**Computed densities of states near the Fermi level for crystals of space group Immm**

The following table gives calculated values of densities of states near the Fermi level for 6 crystals of space group Immm. The calculations were carried out in Elk 10.4.9 at the PBEsol level. The structures used here were not relaxed in the present calculations but had previously been relaxed with PBE. The column giving the mean atomic mass is determined by the formula of each crystal rather than by the calculations.

```
crystal  DOS within 0.2 eV of the Fermi level (states/eV per atom)  mean atomic mass (u)
Al2Ni                                                         0.27                  37.6
Al2Cu                                                         0.36                  39.2
ReB4                                                          0.21                  45.9
TaNb2N3                                                       0.46                  68.1
TaNb2P3                                                       0.66                  76.6
AlW3                                                          0.67                 144.6
```

A general tendency emerges from the data, in that a higher mean atomic mass is usually found in crystals with a higher density of states near the Fermi level. An exception to the trend appears when Al2Ni is compared with ReB4. The density of states near the Fermi level of Al2Ni, 0.27 states/eV per atom, is higher than that of ReB4, 0.21 states/eV per atom, and still its mean atomic mass is lower, 37.6 u against 45.9 u.